For 6 crystals of space group P3m1, we worked out the minimum direct gaps. The method was vdW-DF-cx, and the program was Quantum ESPRESSO 7.5. The table shows the values. The structures used here come from an earlier relaxation with PBEsol. The mean atomic mass follows from the formula alone. It is not a result of the calculations.

\begin{tabular}{lrr}
\hline
crystal & mean atomic mass (u) & minimum direct gap (eV) \\
\hline
BeCd2S3 & 55.00 & 1.5 \\
Zn2CdSe2S & 72.20 & 1.1 \\
AlGa5N6 & 38.30 & 2.1 \\
MgCd2S3 & 57.55 & 1.5 \\
SiC & 20.05 & 2.9 \\
ZnCd2S3 & 64.40 & 1.1 \\
\hline
\end{tabular}

There is a trend in the table. Crystals with a higher mean atomic mass tend to have a smaller minimum direct gap.